**Table of substitution energy and maximum gap near the Fermi level for point defects in crystals that contain oxygen**

This table gives substitution energy and maximum gap near the Fermi level for 7 point defects in crystals that contain oxygen. The values are not measured. They were calculated with r2SCAN+rVV10, using the unnamed code.

```
crystal,crystal structure,defect,substitution energy (eV),max. gap near the Fermi level (eV)
Bi2TeO2,I4/mmm,"Se-doped, cell of 25 atoms",-0.377,0.3
GeO2,P3_121,"P-doped, cell of 27 atoms",0.286,4.0
Ba3MoO6,C2/m,"Lu-doped, cell of 40 atoms",-2.600,2.1
BaCaTi2O6,Amm2,"Pb-doped, cell of 40 atoms",4.387,2.6
Ta2O5,Cmmm,"V-doped, cell of 28 atoms",2.539,2.0
Mg2SiO4,spinel,"Sb-doped, cell of 56 atoms",8.418,1.6
ScTaPb2O6,Pmm2,"Bi-doped, cell of 40 atoms",1.826,2.8
```

For these crystals, the substitution energy and the maximum gap near the Fermi level are not related in any obvious way. Among these crystals, the substitution energy ranges from -2.600 eV for Lu-doped Ba3MoO6 to 8.418 eV for Sb-doped Mg2SiO4. All defects here carry no charge. Their energies refer to atoms exchanged with the pure elements.